The table below lists the effective electron mass, density and lattice parameter a of 7 crystals of space group Fmm2 that contain bromine, all of which were calculated with PBE in GPAW.

| crystal | electron mass (mₑ) | density (g/cm³) | a (Å) |
|---|---|---|---|
| Na2SnI3Br3 | 0.5 | 3.1 | 10.85 |
| K2SnI3Br3 | 0.3 | 3.7 | 10.96 |
| Rb2SnI3Br3 | 0.3 | 4.0 | 11.28 |
| K2Au2I3Br3 | 0.2 | 4.5 | 11.63 |
| Cs2Au2Br3Cl3 | 0.3 | 4.8 | 11.04 |
| Cs2Au2IBr5 | 0.2 | 5.1 | 11.44 |
| Cs2Au2I3Br3 | 0.2 | 5.2 | 11.72 |

In most cases, the crystals with a larger lattice parameter a are the ones whose effective electron mass is smaller, so the two properties tend to change in opposite directions. The 3 crystals that contain tin have a mean lattice parameter a of 11.03 Å, compared with 11.46 Å for the rest.